The lattice parameter c, volume per atom and formation energy shown here for 12 crystals of space group P-3c1 that contain oxygen come from PBE+U calculations run in VASP 6.6.1.

```
crystal      c (Å)  volume per atom (Å³)  formation energy (eV/atom)
SrCr2Si2O8   16.37                 15.07                       −2.79
CaFe2Si2O8   15.18                 14.09                       −2.71
Ta2Mn4O9     14.52                 12.14                       −2.68
Mg2Nb2Fe2O9  14.25                 11.44                       −2.68
Nb2V2Co2O9   14.38                 11.36                       −2.36
Ta2Cd2Fe2O9  14.29                 12.55                       −2.33
V2Mn2Fe2O9   14.13                 10.91                       −2.09
V4Cu2O9      14.04                 10.37                       −2.02
Nb2Fe2Hg2O9  17.66                 14.11                       −1.96
Mn2Ni2W2O9   14.37                 11.50                       −1.76
Mn4Ir2O9     14.26                 11.41                       −1.63
Zn2Fe2Ir2O9  13.85                 10.84                       −1.41
```

On the whole, a larger lattice parameter c goes along with a larger volume per atom in this table. Nb2V2Co2O9 and Mg2Nb2Fe2O9 go against the trend. With 14.38 Å against 14.25 Å, Nb2V2Co2O9 has the larger lattice parameter c, yet its volume per atom of 11.36 Å³ is smaller than the 11.44 Å³ of Mg2Nb2Fe2O9. SrCr2Si2O8 comes out on top for volume per atom with 15.07 Å³, while V4Cu2O9 sits at the bottom with 10.37 Å³.

Not all of these crystals are necessarily possible to make. Calculations of this kind can't tell, and some of them exist only on paper.